This report covers 18 point defects in crystals that contain titanium. Their distance to the site's neighbours and change in volume per atom were obtained from SevenNet-l3i5 calculations carried out with SevenNet.

| crystal | crystal structure | defect | mean distance to neighbours (Å) | change in volume (%) |
|---|---|---|---|---|
| Zr3TiO8 | I-42m | Y-doped, cell of 24 atoms | 2.2919 | 2.714 |
| Zr3TiWC5 | R3m | 16.7% Hf | 2.3078 | -0.436 |
| TiTa3W2N6 | P3m1 | 16.7% P | 2.5014 | 4.404 |
| Hf2TiCN2 | P-3m1 | Sn-doped, cell of 24 atoms | 2.2603 | 2.680 |
| Ti3MnO8 | P6_3mc | Ta-doped, cell of 24 atoms | 2.0120 | 4.730 |
| Ba2TiSnO6 | P4mm | N-doped, cell of 40 atoms | 2.1024 | 0.510 |
| TiPd3 | P6_3/mmc | Hf-doped, cell of 48 atoms | 2.8153 | 0.578 |
| TiAlNi2 | Heusler | Si-doped, cell of 32 atoms | 2.4513 | -0.941 |
| ZrTi2Ga4 | I4/mmm | Ta-doped, cell of 28 atoms | 2.7535 | -1.014 |
| TiN | rock salt | O-doped, cell of 32 atoms | 2.2118 | 0.341 |
| TiWBi2O8 | C2 | 12.5% N | 1.9505 | -1.121 |
| Ti3NbO8 | Pmm2 | Bi-doped, cell of 24 atoms | 2.2933 | 4.411 |
| TiO2 | rutile | 12.5% In | 2.1475 | 3.161 |
| ZrTiSeC | R3m | P-doped, cell of 28 atoms | 2.6338 | -0.866 |
| BaTiO3 | Pmm2 | 16.7% C, +1.5% biaxial strain in the (100) plane | 2.0539 | 1.572 |
| BaSrTi2O6 | I4mm | Fe-doped, cell of 30 atoms | 2.0373 | -0.676 |
| SrTiO3 | cubic perovskite | In-doped, cell of 40 atoms | 2.0979 | 2.757 |
| TiNiBi2S6 | R3 | Ge-doped, cell of 40 atoms | 2.6394 | -0.604 |

Sorted from the largest distance to the site's neighbours to the smallest distance to the site's neighbours, the list starts with Hf-doped TiPd3 at 2.8153 Å and ends with TiWBi2O8 with 12.5% N at 1.9505 Å. For this set of crystals there is no obvious connection between the distance to the site's neighbours and the change in volume per atom. The mean distance to the site's neighbours is 2.1096 Å among the 9 crystals that contain oxygen and 2.5083 Å among the rest.